For 7 crystals of space group P-4m2 I calculated the density, Fermi velocity, density of states near the Fermi level and volume per atom with PBEsol, running the calculations in Quantum ESPRESSO. The results are in the table that follows.

| crystal | density (g/cm³) | mean Fermi velocity (×10⁵ m/s) | DOS within 0.2 eV of the Fermi level (states/eV per atom) | volume per atom (Å³) |
|---|---|---|---|---|
| Ga2SbN | 6.225 | 6.5 | 0.45 | 18.353 |
| AlSbP2 | 3.581 | 5.2 | 0.38 | 24.425 |
| Cu2NF | 5.820 | 3.6 | 0.32 | 11.420 |
| Cu2PF | 5.543 | 6.7 | 0.25 | 13.260 |
| InAsN2 | 6.257 | 6.3 | 0.25 | 14.447 |
| CdCuO2 | 7.380 | 4.9 | 0.24 | 11.698 |
| Cu2AsF | 6.294 | 7.0 | 0.24 | 14.578 |

The series Cu2NF 0.32 states/eV per atom, Cu2PF 0.25 states/eV per atom, Cu2AsF 0.24 states/eV per atom differs in a single element, taken from successive rows of one group, and the density of states near the Fermi level shrinks from each member to the next. A higher density usually goes with a lower density of states near the Fermi level here. Compare Ga2SbN with Cu2PF. Although Ga2SbN has the higher density, 6.225 g/cm³ against 5.543 g/cm³, its density of states near the Fermi level of 0.45 states/eV per atom is higher than that of Cu2PF, 0.25 states/eV per atom. The 4 crystals that contain copper have a mean density of states near the Fermi level of 0.26 states/eV per atom, the others one of 0.36 states/eV per atom.